## Young's modulus, elastic constant C11, formation energy and Poisson's ratio of crystals that contain nitrogen from calculation

The table below lists 11 crystals that contain nitrogen together with their Young's modulus, elastic constant C11, formation energy and Poisson's ratio, all of which were calculated with r2SCAN in the unnamed code.

| crystal | Young's modulus (GPa) | C11 (GPa) | formation energy (eV/atom) | Poisson's ratio |
|---|---|---|---|---|
| Zr3N4 (I-43d) | 68.2 | 138.3 | -1.5879 | 0.4102 |
| GaIn3N4 (P3m1) | 165.4 | 234.4 | -0.1759 | 0.3149 |
| GaN (zinc blende) | 283.8 | 284.5 | -0.6470 | 0.2595 |
| TaN (wurtzite) | 216.6 | 345.6 | -0.9024 | 0.3630 |
| HfV3N4 (P4/mmm) | 398.6 | 497.6 | -1.2764 | 0.2696 |
| TaVN (P4/nmm) | 403.1 | 531.0 | -1.0001 | 0.2741 |
| Ta2NbN3 (P-6) | 476.8 | 546.0 | -1.3505 | 0.2463 |
| HfNbCN (P4/mmm) | 464.2 | 558.0 | -1.2709 | 0.2347 |
| Zr2TiNbN4 (P4/mmm) | 411.0 | 570.6 | -1.6943 | 0.2569 |
| ZrV3N4 (Pm-3m) | 436.3 | 616.0 | -1.2236 | 0.2583 |
| NbMo2CN2 (P-6m2) | 590.6 | 662.3 | -0.7104 | 0.2245 |

The two ends of the table in Young's modulus are NbMo2CN2, with 590.6 GPa, and Zr3N4, with 68.2 GPa, the former having the highest Young's modulus and the latter the lowest Young's modulus. A general trend links the two properties, in that a higher Young's modulus usually comes with a lower Poisson's ratio. A counterexample is provided by TaVN, whose Young's modulus of 403.1 GPa is higher than the 283.8 GPa of GaN, while its Poisson's ratio (0.2741) is nevertheless higher than the 0.2595 of GaN.